## Crystals of space group P4/mmm that contain silicon and their density and lattice parameter a

Below are 9 crystals of space group P4/mmm that contain silicon. The columns give their density and lattice parameter a. These values come from LDA calculations in CP2K. The column for mean atomic mass needs no calculation. It follows directly from the formula.

```
crystal	density (g/cm³)	mean atomic mass (u)	a (Å)
CoNiSi2	7.0	43.4	2.7420
CoNiSi4	5.2	38.3	3.7426
CoNi3Si8	5.1	38.3	3.7636
NiSiH6	2.4	11.6	3.2008
CdSiF6	3.2	31.8	3.9542
HgSiF6	4.1	42.8	4.0172
MgSiF6	2.7	20.8	3.6595
Mn2GaCo4Si	8.6	55.4	3.9128
TiVSi2	4.4	38.7	3.4588
```

Of all crystals here, HgSiF6 has the largest lattice parameter a. Its value is 4.0172 Å. The smallest lattice parameter a is that of CoNiSi2, at 2.7420 Å. Knowing the mean atomic mass does not help to predict the lattice parameter a for these crystals. CoNiSi2 has a mean atomic mass of 43.4 u, and HgSiF6 one of 42.8 u. These are nearly equal. The lattice parameter a is 2.7420 Å for CoNiSi2 but 4.0172 Å for HgSiF6.